### Results for crystals of the Cu3Au type that contain tantalum (density and lattice parameter a)

I calculated the density and lattice parameter a of 13 crystals of the Cu3Au type that contain tantalum with PBE, using VASP 6.6.1, and the values are collected in the table below. The column with the mean atomic mass is taken from the formula, not from the calculations. PBE usually gives volumes slightly larger than measured, and so densities slightly too low.

\begin{tabular}{lrrr}
\hline
crystal & mean atomic mass (u) & density (g/cm³) & a (Å) \\
\hline
BaTa3 & 170.04 & 12.6 & 4.472 \\
CsTa3 & 168.94 & 13.0 & 4.420 \\
Ta3I & 167.44 & 14.3 & 4.269 \\
SrTa3 & 157.62 & 12.0 & 4.440 \\
Ta3Br & 155.69 & 13.8 & 4.227 \\
Ta3Se & 155.46 & 14.6 & 4.139 \\
Ta3Ga & 153.14 & 14.5 & 4.124 \\
Ta3Cr & 148.71 & 13.9 & 4.138 \\
TiTa3 & 147.68 & 13.4 & 4.188 \\
CaTa3 & 145.73 & 11.7 & 4.352 \\
LiTa3 & 137.45 & 13.2 & 4.098 \\
TaAg3 & 126.14 & 11.6 & 4.165 \\
TaGe3 & 99.71 & 9.4 & 4.127 \\
\hline
\end{tabular}

I get the largest lattice parameter a for BaTa3 (4.472 Å) and the smallest lattice parameter a for LiTa3 (4.098 Å). I see a general trend: a larger lattice parameter a usually comes with a higher mean atomic mass. CaTa3 and Ta3Se don't fit the trend. Although CaTa3 has the larger lattice parameter a (4.352 Å versus 4.139 Å), its mean atomic mass is lower: 145.73 u against 155.46 u. With a lattice parameter a of 4.138 Å, Ta3Cr is close to TaGe3 at 4.127 Å. Their mean atomic masses, though, are 148.71 u and 99.71 u. The series CaTa3 4.352 Å, SrTa3 4.440 Å, BaTa3 4.472 Å shows the lattice parameter a growing steadily as the element moves down the group.